For 8 crystals that contain oxygen, the effective hole mass and mean nearest-neighbour distance were calculated with LDA using VASP. The results are collected in the following table.

```json
[
  {"crystal": "Ge2N2O", "structure": "Cmc2_1", "hole mass (mₑ)": 1.58, "mean nearest-neighbour distance (Å)": 1.80},
  {"crystal": "Ca4P2O", "structure": "I4/mmm", "hole mass (mₑ)": 0.51, "mean nearest-neighbour distance (Å)": 2.48},
  {"crystal": "TiZnMoO6", "structure": "Cm", "hole mass (mₑ)": 2.06, "mean nearest-neighbour distance (Å)": 1.81},
  {"crystal": "Sr2TaBiO6", "structure": "R-3", "hole mass (mₑ)": 0.46, "mean nearest-neighbour distance (Å)": 2.11},
  {"crystal": "SrCaZnWO6", "structure": "Pc", "hole mass (mₑ)": 0.86, "mean nearest-neighbour distance (Å)": 2.02},
  {"crystal": "LaYTa2O8", "structure": "P2", "hole mass (mₑ)": 1.96, "mean nearest-neighbour distance (Å)": 1.98},
  {"crystal": "SnPbBi2O6", "structure": "R3", "hole mass (mₑ)": 1.31, "mean nearest-neighbour distance (Å)": 2.17},
  {"crystal": "SiS2O6", "structure": "P2_1/c", "hole mass (mₑ)": 2.38, "mean nearest-neighbour distance (Å)": 1.57}
]
```

Of the crystals in the table, Ca4P2O has the largest mean nearest-neighbour distance at 2.48 Å, and SiS2O6 the smallest at 1.57 Å. As a rule, the crystals whose mean nearest-neighbour distance is larger are those whose effective hole mass is smaller. The tendency is not without exceptions. Not every pair follows the trend, however. Ca4P2O has a larger mean nearest-neighbour distance than Sr2TaBiO6, with 2.48 Å compared with 2.11 Å, but its effective hole mass of 0.51 mₑ is larger than the 0.46 mₑ of Sr2TaBiO6.